Using UPET with PET-OMAD-S, we calculated the Debye temperature and Young's modulus of 11 crystals of space group C2, and the results are collected in the table.

```
crystal,elastic Debye temperature (K),Young's modulus (GPa)
Li2In4Bi2SeS3,163.13,31.4
Al2GaIn2Sb4As,233.61,62.5
Li2Al2TeSe3,235.72,40.6
ScInCu2W4O16,375.31,132.5
Nb6As5P,407.06,201.1
TaNb3P4,469.17,247.9
TiTaSi2Ge2,489.30,259.3
TiMoSi2Ge2,537.22,256.1
Ta3NbN4,571.41,484.4
ScInSi2O7,576.81,172.0
YScSi2O7,583.04,160.0
```

Ta3NbN4 has the highest Young's modulus in the table, at 484.4 GPa, and Li2In4Bi2SeS3 the lowest, at 31.4 GPa. Debye temperature and Young's modulus tend to rise together here: where the Debye temperature is higher, the Young's modulus is usually higher too. YScSi2O7 and TiTaSi2Ge2 run against this tendency: YScSi2O7 has the higher Debye temperature of the two (583.04 K against 489.30 K), yet its Young's modulus is lower (160.0 GPa against 259.3 GPa). ScInSi2O7 is another exception: its Debye temperature is higher than that of TaNb3P4 (576.81 K vs. 469.17 K), yet its Young's modulus is lower (172.0 GPa vs. 247.9 GPa). Splitting the table, the 3 crystals that contain tantalum average 330.5 GPa in Young's modulus, while the others average 132.0 GPa.